## Calculated density of states near the Fermi level and Fermi velocity of crystals that contain tin

Below are 9 crystals that contain tin with their density of states near the Fermi level and Fermi velocity. The values come from LDA (VWN) calculations run in FLEUR MaX-R8.1. The structures come from an earlier relaxation with r2SCAN. The mean atomic mass is not a calculated result. It follows from the chemical formula.

```
crystal,structure,DOS within 0.2 eV of the Fermi level (states/eV per atom),mean Fermi velocity (×10⁵ m/s),mean atomic mass (u)
TaSn,zinc blende,1.234,2.71,149.8
Ni2AuSn,F-43m,0.604,5.96,108.3
Ni2AgSn,F-43m,0.601,5.87,86.0
Ni2CuSn,F-43m,0.551,6.21,74.9
SiSn,CsCl type,0.538,14.27,73.4
SiSn,rock salt,0.532,12.81,73.4
CuPd2Sn,Heusler,0.398,8.85,98.8
Cu2SnSb,Cmmm,0.391,10.19,91.9
MgCuSn,half-Heusler,0.346,9.87,68.9
```

Crystals with a higher density of states near the Fermi level tend to have a lower Fermi velocity. Not every crystal fits. SiSn (CsCl type) has the higher density of states near the Fermi level (0.538 states/eV per atom, against 0.346 states/eV per atom for MgCuSn) but the higher Fermi velocity (14.27 ×10⁵ m/s, against 9.87 ×10⁵ m/s).